The table lists lattice parameter b and bulk modulus for 14 crystals of space group Pm that contain lead, all calculated at the MACE-MPA-0 level with MACE.

| crystal | b (Å) | bulk modulus (GPa) |
|---|---|---|
| Si2SnPbO8 | 2.9974 | 190.96 |
| Si2PbN4 | 3.1025 | 142.89 |
| Ti5NiSiPbB | 3.4233 | 134.41 |
| Ba2SrPb3O9 | 4.3273 | 90.98 |
| Si4Ge3Sn3PbC5 | 3.4751 | 88.82 |
| WPbO5 | 3.8620 | 83.76 |
| Si16Ge2SnPb | 3.9473 | 74.56 |
| Ti2SnPb3O9 | 3.8607 | 73.73 |
| Si4Ge3SnPb3C5 | 3.4691 | 72.52 |
| Mn2Rh2Pb3Sb | 4.4008 | 66.02 |
| Si5Ge5Pb2 | 4.0811 | 62.05 |
| Ge3Sn4Pb | 4.3738 | 35.68 |
| Sn2Pb2Te2SeS | 4.4298 | 28.52 |
| Cd2Pb2Te2SeS | 4.5180 | 13.72 |

Of all entries, Si2SnPbO8 has the highest bulk modulus (190.96 GPa) and Cd2Pb2Te2SeS the lowest (13.72 GPa). The lattice parameter b mostly runs against the bulk modulus here, with some exceptions.

Compare Ba2SrPb3O9 with Si4Ge3SnPb3C5. The bulk modulus of Ba2SrPb3O9 is 90.98 GPa, that of Si4Ge3SnPb3C5 72.52 GPa, and yet the lattice parameter b of Ba2SrPb3O9 (4.3273 Å) is larger than that of Si4Ge3SnPb3C5 (3.4691 Å). Splitting the table, the 7 crystals that contain silicon give a mean bulk modulus of 109.46 GPa, and the remaining ones 56.06 GPa.